# Point defects in crystals that contain iridium: distance to the site's neighbours and change in volume per atom

The table lists the distance to the site's neighbours and change in volume per atom of 11 point defects in crystals that contain iridium, calculated with PET-OMat-S in UPET.

| crystal | crystal structure | defect | mean distance to neighbours (Å) | change in volume (%) |
|---|---|---|---|---|
| Mn2IrGe | F-43m | 25% Sb | 2.6531 | 3.412 |
| NiIrSi2 | Pmn2_1 | 25% Pt | 2.6595 | 2.440 |
| Al4NiPt2Ir | Pmm2 | 6.25% Cd | 2.9085 | 1.796 |
| PdIr2 | I4/mmm | 11.1% In, −0.8% biaxial strain in the (001) plane | 2.7985 | 1.214 |
| Ti3Ir | Pm-3n | 4.17% Hf | 2.9546 | 1.008 |
| BaIr2P2 | I4/mmm | 10% As | 2.5179 | 0.943 |
| CeIr2Si2 | P4/nmm | Ge-doped, cell of 30 atoms | 2.5109 | 0.655 |
| Ir3S8 | R-3 | As-doped, cell of 33 atoms | 2.4409 | 0.368 |
| Al2FeIr | Heusler | 6.25% Zn | 2.5631 | 0.271 |
| LaGa2PtIr | Cmme | Co-doped, cell of 30 atoms | 2.4133 | −1.153 |
| Co3Ir2 | P-6m2 | 25% Ni | 2.5536 | −3.082 |

Ti3Ir with 4.17% Hf shows the largest distance to the site's neighbours, 2.9546 Å. At the other end, Co-doped LaGa2PtIr has the smallest distance to the site's neighbours, 2.4133 Å. There is a tendency for the change in volume per atom to be larger where the distance to the site's neighbours is larger. A departure from this pattern appears for Ti3Ir with 4.17% Hf and Mn2IrGe with 25% Sb. The distance to the site's neighbours is larger for Ti3Ir with 4.17% Hf (2.9546 Å) than for Mn2IrGe with 25% Sb (2.6531 Å), yet the change in volume per atom is smaller for Ti3Ir with 4.17% Hf (1.008 %) than for Mn2IrGe with 25% Sb (3.412 %). Al2FeIr with 6.25% Zn and Co3Ir2 with 25% Ni have nearly the same distance to the site's neighbours, 2.5631 Å and 2.5536 Å, but their change in volume per atom differs clearly, 0.271 % against −3.082 %.